# Computed density, volume per atom and band gap, crystals that contain lithium

The table below lists the density, volume per atom and band gap of 11 crystals that contain lithium, which we calculate with optB88-vdW in VASP 6.6.1.

```
crystal       structure  density (g/cm³)  volume per atom (Å³)  band gap (eV)
NaLi3Cl4          Pm-3m            2.119                  18.2           5.97
KLiNb2O6             R3            4.272                  12.7           2.77
Li2InRhO4         P-3m1            4.790                  12.8           0.41
Li2Te      antifluorite            3.400                  23.0           2.57
LiCl          rock salt            2.116                  16.6           6.48
LiRh2As         Heusler            9.088                  13.1           0.00
Li6GaCu           P-6m2            2.281                  15.9           0.00
LiAl2Ni         Heusler            3.901                  12.7           0.00
Li2S       antifluorite            1.643                  15.5           3.46
Li2NbPO6             R3            4.034                   9.6           3.21
Li2GaRh           F-43m            5.800                  13.4           0.00
```

Crystals with a larger band gap mostly have a lower density. One departure is seen for KLiNb2O6, whose band gap of 2.77 eV is larger than the 0.00 eV of Li6GaCu, while its density of 4.272 g/cm³ is higher than the 2.281 g/cm³ of Li6GaCu. The tendency also fails for Li2InRhO4 and LiAl2Ni. Li2InRhO4 reaches a larger band gap than LiAl2Ni, 0.41 eV against 0.00 eV, and still ends up with a higher density: 4.790 g/cm³ compared with 3.901 g/cm³. Of all crystals in the table, LiRh2As has the highest density (9.088 g/cm³) and Li2S the lowest (1.643 g/cm³).